Here we collect the density and mean nearest-neighbour distance of 9 crystals of space group Cmmm. The values come from calculations with PBE, run in the unnamed code. The column for mean atomic mass does not come from the calculations. It is taken from the formula. PBE usually gives volumes slightly larger than measured. Densities therefore come out slightly too low.

| crystal | density (g/cm³) | mean nearest-neighbour distance (Å) | mean atomic mass (u) |
|---|---|---|---|
| AlMo | 6.4 | 2.693 | 61 |
| BiSbTe2O2 | 7.0 | 2.478 | 103 |
| BiSbSe2O2 | 6.7 | 2.369 | 87 |
| BiSbS2O2 | 6.0 | 2.322 | 71 |
| Zr4CN3 | 7.0 | 2.304 | 52 |
| Ba3Ru2SnO9 | 7.1 | 2.196 | 58 |
| Zr3HfO8 | 6.2 | 2.109 | 48 |
| LiTi3O4 | 4.8 | 2.044 | 27 |
| Li2AgF4 | 3.7 | 1.927 | 28 |

AlMo has the largest mean nearest-neighbour distance in the table, 2.693 Å. Li2AgF4 has the smallest, 1.927 Å. The mean atomic mass tends to follow the mean nearest-neighbour distance. When the mean nearest-neighbour distance is larger, the mean atomic mass is mostly higher. AlMo and BiSbSe2O2 go against this trend. AlMo has the larger mean nearest-neighbour distance of the two, 2.693 Å against 2.369 Å. Yet its mean atomic mass is lower: 61 u against 87 u.